Elastic constant C13, elastic constant C11 and basal-plane product of resistivity and mean free path of crystals that contain lithium

We look at the elastic constant C13, elastic constant C11 and basal-plane product of resistivity and mean free path of 9 crystals that contain lithium. The numbers are calculated, not measured. The method is PBEsol, and the program is VASP.

| crystal | structure | C13 (GPa) | C11 (GPa) | basal-plane product of resistivity and mean free path (×10⁻¹⁶ Ω m²) |
|---|---|---|---|---|
| LiIr | WC type | 26 | 418.7 | 5.30 |
| LiPd | WC type | 40 | 190.5 | 7.63 |
| LiFePt2 | P4/mmm | 157 | 261.3 | 8.81 |
| LiPt5 | P6/mmm | 135 | 261.1 | 11.22 |
| LiInPt2 | P4/mmm | 125 | 214.4 | 11.35 |
| LiHf2 | I4/mmm | 41 | 149.0 | 15.64 |
| LiCu2P2 | I4/mmm | 74 | 169.5 | 17.47 |
| Li2Pt | P6/mmm | 43 | 103.8 | 25.33 |
| LiAlSi | P4/nmm | 20 | 83.5 | 33.38 |

Of all crystals in the table, LiAlSi has the largest basal-plane product of resistivity and mean free path, at 33.38 ×10⁻¹⁶ Ω m². The smallest basal-plane product of resistivity and mean free path belongs to LiIr, at 5.30 ×10⁻¹⁶ Ω m². Look at the elastic constant C11 and the basal-plane product of resistivity and mean free path side by side. Where the elastic constant C11 is higher, the basal-plane product of resistivity and mean free path is mostly smaller. One exception is LiPt5 against LiPd. LiPt5 has the higher elastic constant C11 (261.1 GPa against 190.5 GPa). Yet its basal-plane product of resistivity and mean free path is larger: 11.22 ×10⁻¹⁶ Ω m² against 7.63 ×10⁻¹⁶ Ω m².